### Table of degree of spin polarisation near the Fermi level and net spin moment per atom for crystals of four elements

Using vdW-DF-C09 as implemented in SIESTA 5.4.2, the degree of spin polarisation near the Fermi level and net spin moment per atom were computed for 8 crystals of four elements. The table summarizes these values. Before these calculations, the structures had been relaxed with PBE. The mean atomic mass needs no calculation, since it is determined by the formula of each crystal.

```
crystal	degree of spin polarisation (%)	mean atomic mass (u)	net moment per atom (μB)
La2Ga4FeNi (Amm2)	9.97	84	0.2
CoNi2Ir3Si3 (P3m1)	16.33	93	0.3
TiRu2BiO6 (R3)	60.26	55	0.1
Sr2VSbO6 (Pm)	72.34	44	0.1
Mn2CoAgSb2 (R3m)	74.20	87	1.3
Fe5Co2Ni2Pd (P4/mmm)	74.26	62	1.9
NaLaVO4 (I4mm)	86.34	40	0.1
Sr2RuSnO6 (I4/m)	99.00	49	0.2
```

As a rule, though not without exceptions, the crystals whose net spin moment per atom is larger are also those whose mean atomic mass is higher. A case that does not fit is that of Fe5Co2Ni2Pd and CoNi2Ir3Si3. The net spin moment per atom is 1.9 μB for Fe5Co2Ni2Pd and 0.3 μB for CoNi2Ir3Si3, and the mean atomic mass is 62 u and 93 u, so the crystal with the larger net spin moment per atom here has the lower mean atomic mass. If the table is divided into the 3 crystals that contain cobalt and the others, the mean net spin moment per atom of the two groups is 1.2 μB and 0.1 μB respectively.